Each row is one of 11 nitrogen vacancies, and the columns give the outward shift of the neighbours and maximum shift of a host atom. The numbers are calculated, using PET-OMAD-S as implemented in UPET.

| crystal | crystal structure | defect | mean outward shift of neighbours (Å) | max. shift of a host atom (Å) |
|---|---|---|---|---|
| Ta6CN2 | P312 | N vacancy (site 1 of 2), cell of 26 atoms | 0.009 | 0.01 |
| Nb3CN2 | P-6m2 | N vacancy, cell of 23 atoms | 0.017 | 0.03 |
| WMoN2 | Pmm2 | N vacancy (next to 4 Mo and 2 W), cell of 31 atoms | -0.025 | 0.03 |
| SiGe5N8 | F-43m | N vacancy (next to 3 Ge and 1 Si), cell of 27 atoms | 0.023 | 0.06 |
| W4MoN5 | P-6m2 | N vacancy (site 2 of 3), cell of 39 atoms | -0.044 | 0.07 |
| Sc2GaN3 | Immm | N vacancy (site 2 of 2), cell of 29 atoms | 0.011 | 0.07 |
| ScAlN2 | C2/m | N vacancy (next to 2 Al and 4 Sc), cell of 23 atoms | 0.026 | 0.08 |
| ZrHfTi2N4 | C2/m | N vacancy (next to 2 Hf, 3 Ti and 1 Zr), cell of 31 atoms | 0.054 | 0.09 |
| YInN2 | P4/mmm | N vacancy (next to 4 In and 2 Y), cell of 31 atoms | 0.027 | 0.12 |
| SiGe3Sn2N8 | Cm | N vacancy (site 6 of 6), cell of 27 atoms | 0.082 | 0.25 |
| AlIn2As2N | Imm2 | N vacancy, cell of 29 atoms | 0.111 | 0.73 |

In general, a larger maximum shift of a host atom comes with a larger outward shift of the neighbours in this table, with some exceptions. Not every pair fits. For the N vacancy in W4MoN5 the maximum shift of a host atom is 0.07 Å and for the N vacancy in Nb3CN2 it is 0.03 Å, so the N vacancy in W4MoN5 is ahead there. Its outward shift of the neighbours, however, is smaller: -0.044 Å for the N vacancy in W4MoN5, 0.017 Å for the N vacancy in Nb3CN2. If you scan the outward shift of the neighbours column, the top value belongs to the N vacancy in AlIn2As2N with 0.111 Å and the bottom value to the N vacancy in W4MoN5 with -0.044 Å.